### Films with (11-20) faces: electron affinity and band gap

The electron affinity and band gap of 14 films with (11-20) faces fill the table below. None of these numbers is measured. GPAW 26.7.0 computes them all with HSE06@PBE. We take the structures as relaxed with LDA and do not relax them again.

```
crystal,crystal structure,film,electron affinity (eV),band gap (eV)
Al2Ga2In2SbAs5(11-20),–,"8 Å, Sb at the surface",3.74,1.57
NaSnP(11-20),P6_3mc,7.7 Å,2.36,1.65
GaInN2(11-20),P3m1,8.3 Å,4.29,1.78
Al2AsP(11-20),P3m1,5.9 Å,4.21,1.80
Ba2PCl(11-20),R-3m,9.1 Å,1.57,1.84
GaAlP2(11-20),P3m1,11.5 Å,3.75,2.25
NaYAsBr(11-20),R3m,16.5 Å,2.26,2.32
ZnCdSe2(11-20),P3m1,8.1 Å,3.64,2.76
MgSnO3(11-20),R-3,10.5 Å,5.01,3.08
MgZnSe2(11-20),R3m,8.1 Å,3.22,3.36
MgHgS2(11-20),R3m,4.1 Å,3.16,3.65
AlGaO3(11-20),R3c,4.9 Å,4.26,3.84
MgGeO3(11-20),R-3,7.4 Å,3.86,4.54
CaHfO2F2(11-20),R3m,3.7 Å,1.22,6.20
```

This set of crystals reveals no clear connection between the band gap and the electron affinity. The mean electron affinity reaches 4.01 eV in the 4 crystals that contain gallium and 3.05 eV in the remaining crystals.